# Crystals of three elements: effective electron mass and minimum direct gap

Using CP2K 2026.2 with rev-vdW-DF2, we obtained the effective electron mass and minimum direct gap of 8 crystals of three elements, listed in the table below. Structures used here come from earlier relaxations with PBE+D3(BJ).

```
crystal  structure  electron mass (mₑ)  minimum direct gap (eV)
In3Se2S         Cm                 0.1                      0.3
AlB7As8      P-6m2                 0.4                      0.6
AlB7P8       P-6m2                 0.4                      0.7
GaInS2         R3m                 0.1                      0.7
Zn2PI          R3m                 0.1                      0.8
B6PN5         Amm2                 0.4                      1.2
Pd3P2S8      P-3m1                 1.0                      1.5
AsPO4         Pnma                 1.2                      4.8
```

At the top of the minimum direct gap range stands AsPO4 with 4.8 eV. At the bottom stands In3Se2S with 0.3 eV. The effective electron mass and the minimum direct gap tend to move together. Where the effective electron mass is larger, the minimum direct gap is mostly larger too. AlB7As8 and Zn2PI go against this tendency. AlB7As8 has the larger effective electron mass (0.4 mₑ against 0.1 mₑ), yet its minimum direct gap, 0.6 eV, is smaller than that of Zn2PI, 0.8 eV.